**Calculated effective hole mass and minimum direct gap for crystals of three elements**

This memo reports effective hole mass and minimum direct gap for 11 crystals of three elements. All values come from PBE calculations in FLEUR. We relax all structures with LDA before these calculations.

| crystal | hole mass (mₑ) | minimum direct gap (eV) |
|---|---|---|
| MgHgS2 (R3m) | 0.303 | 0.85 |
| CdZnS2 (P-4m2) | 0.341 | 1.60 |
| HfPtSn (half-Heusler) | 0.411 | 1.91 |
| HfPdSn (half-Heusler) | 0.510 | 1.29 |
| HfNiSn (half-Heusler) | 0.560 | 1.11 |
| FeRuS4 (P2/m) | 0.839 | 1.15 |
| Li6MgCl8 (Fm-3m) | 1.130 | 6.42 |
| ScNbO4 (P-4m2) | 1.270 | 2.28 |
| LuNbO4 (P-4m2) | 1.468 | 1.96 |
| YAlO3 (R-3) | 1.654 | 4.92 |
| LaNbO4 (P-4m2) | 3.953 | 1.98 |

In general, where the effective hole mass is larger, the minimum direct gap is larger too. HfNiSn and CdZnS2 go the other way. HfNiSn has the larger effective hole mass, 0.560 mₑ against 0.341 mₑ, and still its minimum direct gap is smaller, 1.11 eV against 1.60 eV. The minimum direct gap increases step by step along HfNiSn 1.11 eV, HfPdSn 1.29 eV, HfPtSn 1.91 eV, where only one element moves down its group.